Crystals that contain barium: calculated density, band gap and volume per atom

Using r2SCAN as implemented in VASP, we computed the density, band gap and volume per atom of 12 crystals that contain barium. The table below summarizes these values.

```
crystal           structure  density (g/cm³)  band gap (eV)  volume per atom (Å³)
BaF2                   Pnma             5.37           7.69                  18.1
BaF2               fluorite             4.83           7.29                  20.1
KBaI3      cubic perovskite             3.05           3.76                  60.7
BaH2                   Pnma             4.11           3.35                  18.8
BaTe            zinc blende             3.64           2.95                  60.5
BaH4                   C2/m             3.65           2.90                  12.9
Rb2BaS2               P-3m1             3.40           2.67                  36.4
BaS               rock salt             4.19           2.51                  33.6
BaO               rock salt             5.86           2.37                  21.7
BaSrTi2O6              Amm2             5.48           2.24                  12.6
Ba2H                 I4/mmm             4.17           0.00                  36.6
BaNa              CsCl type             2.52           0.00                  52.8
```

The data give no clear sign that the band gap depends on the volume per atom in this set.